The table lists the elastic constant C33, Poisson's ratio and elastic constant C11 of 7 crystals that contain tungsten, calculated with SevenNet-l3i5 in SevenNet.

```
crystal	C33 (GPa)	Poisson's ratio	C11 (GPa)
WAs2 (I4/mcm)	238.99	0.351	240
Ru4W (I4/m)	351.36	0.367	384
TiCo6W (P-6m2)	369.46	0.355	341
NbWSi3C5 (P3m1)	417.97	0.360	271
Re2W3 (R-3m)	558.05	0.379	528
CrW7N8 (P3m1)	595.48	0.255	345
Cr2WMoN4 (P3m1)	749.45	0.368	476
```

As a rule, though with exceptions, the crystals with a higher Poisson's ratio also have a higher elastic constant C11. The tendency does not hold for NbWSi3C5 and CrW7N8. Although NbWSi3C5 has the higher Poisson's ratio, 0.360 compared with 0.255, its elastic constant C11 of 271 GPa is lower than the 345 GPa of CrW7N8. At 0.379, the Poisson's ratio of Re2W3 is the highest in the set. That of CrW7N8, 0.255, is the lowest.